### Crystals that contain copper and their calculated band gaps

Listed below are the calculated band gaps of 6 crystals that contain copper. The calculations were done with PBE+U in the unnamed code. Before these calculations, the structures were relaxed with a different method, PBEsol. The column with the mean atomic mass contains no calculated values. These follow from the formula of each crystal.

| crystal | structure | mean atomic mass (u) | band gap (eV) |
|---|---|---|---|
| GdCu5 | P6/mmm | 79.16 | 0.0 |
| TmInCu2 | Heusler | 102.71 | 0.0 |
| ScGaCu2Se4 | I-4 | 69.71 | 1.5 |
| LaSmCu2Rh2 | Imm2 | 103.70 | 0.0 |
| VGaCu2Se4 | I-4 | 70.46 | 1.2 |
| GaCu2BiSe4 | I-4 | 90.21 | 0.9 |

If the table is split into the 3 crystals that contain selenium and the others, the mean band gap is 1.2 eV for the first group and 0.0 eV for the second. Looking down the table, one sees that the mean atomic mass mostly runs opposite to the band gap: crystals with a larger band gap usually have a lower mean atomic mass. GaCu2BiSe4 is an exception to this trend: its band gap is larger than that of GdCu5 (0.9 eV against 0.0 eV), yet its mean atomic mass is higher (90.21 u against 79.16 u). It should be kept in mind that such calculations cannot tell whether every one of these crystals can actually be made. Some are known only on paper.